## The mean nearest-neighbour distance and work function of films with (110) faces

The 12 films with (110) faces in the table below are compared by their mean nearest-neighbour distance and work function. Every entry is a calculated value, obtained with PBE as implemented in GPAW.

\begin{tabular}{lrrrr}
\hline
crystal & crystal structure & film & mean nearest-neighbour distance (Å) & work function (eV) \\
\hline
PtF4(110) & Fdd2 & 13.5 Å & 1.9250 & 8.29 \\
NbC(110) & zinc blende & 6.8 Å & 2.0313 & 3.92 \\
BeCo(110) & CsCl type & 5.5 Å & 2.2310 & 5.00 \\
CoAuSi2(110) & Pmc2\_1 & 9.0 Å & 2.3117 & 4.85 \\
CdO(110) & rock salt & 5.1 Å & 2.3217 & 4.79 \\
GaCo(110) & – & 12 Å, Ga at the surface & 2.4626 & 4.82 \\
Al2Cu(110) & – & 8 Å, Al at the surface & 2.5187 & 4.62 \\
LiGa2Ru(110) & Heusler & 10.7 Å & 2.5781 & 4.18 \\
ScAlRu2(110) & – & 9 Å, Al at the surface & 2.6385 & 4.57 \\
Ti2AlGa(110) & Pmmm & 6.9 Å & 2.7682 & 4.29 \\
Li2Lu3AuSn3(110) & – & 7 Å, Li at the surface & 2.7907 & 3.04 \\
In(110) & bcc & 10.8 Å & 3.2306 & 3.74 \\
\hline
\end{tabular}

The spread in mean nearest-neighbour distance is bounded by PtF4(110), at 1.9250 Å, and In(110), at 3.2306 Å. Crystals with a larger work function tend, on the whole, to have a smaller mean nearest-neighbour distance. The trend fails for GaCo(110) against NbC(110): GaCo(110) leads in work function (4.82 eV against 3.92 eV), but its mean nearest-neighbour distance is larger (2.4626 Å against 2.0313 Å).